Crystals of three elements: band gaps

I calculated the band gaps of 8 crystals of three elements with WC. The program used was GPAW. The results are collected in the table. A relaxation with PBEsol was done first. The calculations here use the resulting structures. The mean atomic mass column was not calculated. It comes from the formula of each crystal.

```
crystal  structure  mean atomic mass (u)  band gap (eV)
Zr3GeO8      I-42m                    40          3.910
FeNi2Pt       Pmmm                    92          0.000
Zn2SO           Cm                    45          1.180
AlGaO3          Cm                    29          3.116
MgHgS2       P-4m2                    72          1.024
Fe2CoCu     I4/mmm                    59          0.000
ZrTa2C3      P-3m1                    82          0.000
YTaO4         P2/c                    56          3.975
```

- A mean band gap of 3.045 eV is found for the 4 crystals that contain oxygen. The remaining crystals give a mean of 0.256 eV.
- In most cases, a larger band gap goes with a lower mean atomic mass.
- One exception can be seen when YTaO4 is compared with AlGaO3. YTaO4 has the larger band gap, 3.975 eV against 3.116 eV. But its mean atomic mass is higher, 56 u against 29 u.

Measured band gaps are usually larger than those from WC.